In the table that follows, each of 13 crystals of two elements is listed with its bulk modulus, Young's modulus and longitudinal speed of sound, as calculated in VASP with PBEsol.

```
crystal	structure	bulk modulus (GPa)	Young's modulus (GPa)	longitudinal speed of sound (km/s)
CoIr3	Cu3Au type	362	534	5.675
LuHg	CsCl type	82	88	3.063
Si3As4	P-43m	64	102	5.263
V2C	CdI2 type	236	244	7.761
TaHg3	Cu3Au type	133	129	3.436
CdPt3	Cu3Au type	225	174	4.109
In2Se3	Imm2	25	34	2.798
Ti3Ni2	P-3m1	140	90	5.597
ZrTe	WC type	105	158	4.931
Al2Ru	antifluorite	135	117	6.061
Si2Pb	P3m1	57	81	4.218
Cs2Te3	Cmc2_1	15	22	2.297
Ga12Mo	Im-3	82	114	4.435
```

Broadly speaking, the crystals with a higher longitudinal speed of sound are also those with a higher bulk modulus, though the link is a tendency rather than a rule. One exception is Si3As4 compared with TaHg3. Its longitudinal speed of sound of 5.263 km/s exceeds the 3.436 km/s of TaHg3, while its bulk modulus of 64 GPa is lower than the 133 GPa of TaHg3. The same kind of reversal occurs for ZrTe relative to CdPt3. Here ZrTe is the crystal with the higher longitudinal speed of sound, 4.931 km/s as opposed to 4.109 km/s, while its bulk modulus turns out to be lower than that of CdPt3 (105 GPa against 225 GPa). The longitudinal speed of sound ranges from 2.297 km/s for Cs2Te3 up to 7.761 km/s for V2C. Although the longitudinal speed of sound of CoIr3 (5.675 km/s) is close to that of Ti3Ni2 (5.597 km/s), the two crystals differ clearly in bulk modulus, with 362 GPa and 140 GPa.